The table below lists the density of states near the Fermi level and work function of 7 films that contain hydrogen, all calculated with r2SCAN in VASP 6.6.1. The calculations were done on structures relaxed beforehand with a separate method, PBEsol.

```
crystal,crystal structure,film,DOS within 0.2 eV of the Fermi level (states/eV per atom),work function (eV)
YZrHCl(11-20),R3m,3.5 Å,0.874,2.899
TiH2(110),fluorite,10.8 Å,0.498,3.111
LaH2(110),fluorite,9.9 Å,0.300,1.620
HfH2(100),I4/mmm,6.9 Å,0.305,3.145
Li4RhH4(001),I4/m,4.1 Å,0.237,2.998
LuH2(110),fluorite,7.0 Å,0.233,1.734
Ge3Sn3H2(10-10),–,"11 Å, H-capped, H at the surface",0.052,4.311
```

The density of states near the Fermi level does not follow the work function in any obvious way here. Of all the crystals in the table, YZrHCl(11-20) has the highest density of states near the Fermi level, 0.874 states/eV per atom, and Ge3Sn3H2(10-10) the lowest, 0.052 states/eV per atom.